**Computed values of distance to the site's neighbours and change in volume per atom for point defects in crystals that contain sulfur**

Listed below are the distance to the site's neighbours and change in volume per atom of 12 point defects in crystals that contain sulfur. None of the values is taken from experiment: each was calculated with rVV10, with VASP used for the runs.

```json
[
  {"crystal": "GaTlSeS", "crystal structure": "P-6m2", "defect": "25% Pb", "mean distance to neighbours (Å)": 2.81, "change in volume (%)": 5.5},
  {"crystal": "Bi2S2O", "crystal structure": "P4/nmm", "defect": "12.5% Te", "mean distance to neighbours (Å)": 3.06, "change in volume (%)": 5.4},
  {"crystal": "CrMoS4", "crystal structure": "P-6m2", "defect": "25% As", "mean distance to neighbours (Å)": 2.59, "change in volume (%)": 4.0},
  {"crystal": "MoSnS4", "crystal structure": "P-6m2", "defect": "25% Cl", "mean distance to neighbours (Å)": 2.85, "change in volume (%)": 3.5},
  {"crystal": "TaS2", "crystal structure": "R3m", "defect": "Te-doped, cell of 24 atoms", "mean distance to neighbours (Å)": 2.83, "change in volume (%)": 2.8},
  {"crystal": "Pt3SnSe4S4", "crystal structure": "P2/m", "defect": "12.5% Cl", "mean distance to neighbours (Å)": 2.66, "change in volume (%)": 1.4},
  {"crystal": "Zn2In2S5", "crystal structure": "R3m", "defect": "Cd-doped, cell of 36 atoms", "mean distance to neighbours (Å)": 2.55, "change in volume (%)": 1.3},
  {"crystal": "Sn4Se3S5", "crystal structure": "R3m", "defect": "25% Sb", "mean distance to neighbours (Å)": 2.75, "change in volume (%)": 0.1},
  {"crystal": "GaS", "crystal structure": "R-3m", "defect": "25% Al", "mean distance to neighbours (Å)": 2.38, "change in volume (%)": -0.3},
  {"crystal": "NbVS4", "crystal structure": "P-6m2", "defect": "W-doped, cell of 24 atoms", "mean distance to neighbours (Å)": 2.45, "change in volume (%)": -1.0},
  {"crystal": "S", "crystal structure": "P3_221", "defect": "Co-doped, cell of 27 atoms", "mean distance to neighbours (Å)": 2.18, "change in volume (%)": -1.5},
  {"crystal": "SnS2", "crystal structure": "P6_3mc", "defect": "25% Se", "mean distance to neighbours (Å)": 2.59, "change in volume (%)": -1.6}
]
```

Of the crystals listed, Bi2S2O with 12.5% Te has the largest distance to the site's neighbours (3.06 Å), while Co-doped S has the smallest distance to the site's neighbours (2.18 Å). The distance to the site's neighbours and the change in volume per atom are seen to rise together in most cases, so that crystals with a larger distance to the site's neighbours tend to show a larger change in volume per atom.

The trend does not hold for SnS2 with 25% Se and GaS with 25% Al: although SnS2 with 25% Se has the larger distance to the site's neighbours of the two (2.59 Å against 2.38 Å), its change in volume per atom of −1.6 % is smaller than the −0.3 % of GaS with 25% Al. A further exception is given by Sn4Se3S5 with 25% Sb and CrMoS4 with 25% As: Sn4Se3S5 with 25% Sb has the larger distance to the site's neighbours (2.75 Å against 2.59 Å), yet its change in volume per atom of 0.1 % is smaller than the 4.0 % found for CrMoS4 with 25% As.